Listed below are the work function, mean nearest-neighbour distance and surface energy of 11 films that contain tin, each of them calculated at the PBEsol level with the unnamed plane-wave code.

```
crystal,crystal structure,film,work function (eV),mean nearest-neighbour distance (Å),surface energy (J/m²)
Pd3Sn(311),Cu3Au type,7.2 Å,4.7,2.6620,1.7
Ni3Sn2(100),Pnma,7.1 Å,4.6,2.5015,1.6
RuSn2(100),I4/mcm,6.4 Å,4.1,2.6443,1.1
Ni3Sn3Bi(010),Cm,6.1 Å,4.4,2.5504,1.1
NiAg2Sn(100),P4/nmm,8.3 Å,4.5,2.6357,1.1
CuSn(10-10),NiAs type,10.7 Å,4.4,2.5604,1.0
PdPtSn8(100),C222,12.9 Å,4.3,2.7006,0.9
CuAg2Sn(010),Pm,6.9 Å,4.6,2.7351,0.8
CuAuPdSn2(11-20),P3m1,4.4 Å,4.5,2.6602,0.8
AuSn4(100),Ccce,6.6 Å,4.1,2.6818,0.6
In5Sn(10-10),R32,9.9 Å,4.0,3.1253,0.4
```

The highest surface energy in the table is found for Pd3Sn(311), namely 1.7 J/m², and the lowest for In5Sn(10-10), namely 0.4 J/m². As a rough tendency, rather than a strict rule, the surface energy is lower for those crystals whose mean nearest-neighbour distance is larger. Pd3Sn(311) runs against this tendency: its mean nearest-neighbour distance of 2.6620 Å is larger than that of CuSn(10-10) (2.5604 Å), yet its surface energy, 1.7 J/m², is higher than the 1.0 J/m² found for CuSn(10-10). Although the mean nearest-neighbour distance of Pd3Sn(311) (2.6620 Å) is almost identical to that of AuSn4(100) (2.6818 Å), the two differ markedly in surface energy, with 1.7 J/m² against 0.6 J/m². The mean surface energy is 1.3 J/m² among the 3 crystals that contain nickel and 0.9 J/m² among those that do not.